The table below lists the density of states near the Fermi level and Fermi velocity of 14 crystals of space group I4/mmm that contain palladium, as they were calculated with PBE in VASP 6.6.1. The column with the mean atomic mass did not come from the calculations but from the formulas.

| crystal | mean atomic mass (u) | DOS within 0.2 eV of the Fermi level (states/eV per atom) | mean Fermi velocity (×10⁵ m/s) |
|---|---|---|---|
| Au2Pd | 167 | 0.4 | 7.8 |
| TaPd3 | 125 | 0.4 | 5.2 |
| Co2PdPt | 105 | 1.2 | 3.0 |
| Pd3Mo | 104 | 0.8 | 3.6 |
| Hf2Pd | 154 | 0.7 | 4.5 |
| HfPd2 | 130 | 0.6 | 4.2 |
| Ni3Pd | 71 | 1.7 | 2.4 |
| CoNi2Pd | 71 | 1.3 | 2.5 |
| Ni2PdPt | 105 | 1.5 | 2.5 |
| MnNi2Pd | 70 | 1.3 | 2.0 |
| LiTlPd2 | 106 | 0.3 | 9.6 |
| Fe2PdPt | 103 | 0.7 | 4.2 |
| NbPd3 | 103 | 0.5 | 4.4 |
| Ag3Pd | 108 | 0.3 | 10.1 |

The Fermi velocity ranged from 2.0 ×10⁵ m/s for MnNi2Pd to 10.1 ×10⁵ m/s for Ag3Pd. As a tendency, the Fermi velocity decreased across the table as the density of states near the Fermi level increased. This did not hold for Hf2Pd and HfPd2. The density of states near the Fermi level of Hf2Pd was higher (0.7 states/eV per atom against 0.6 states/eV per atom), while its Fermi velocity was higher (4.5 ×10⁵ m/s against 4.2 ×10⁵ m/s). The 4 crystals that contain nickel had a mean Fermi velocity of 2.4 ×10⁵ m/s, the others one of 5.7 ×10⁵ m/s.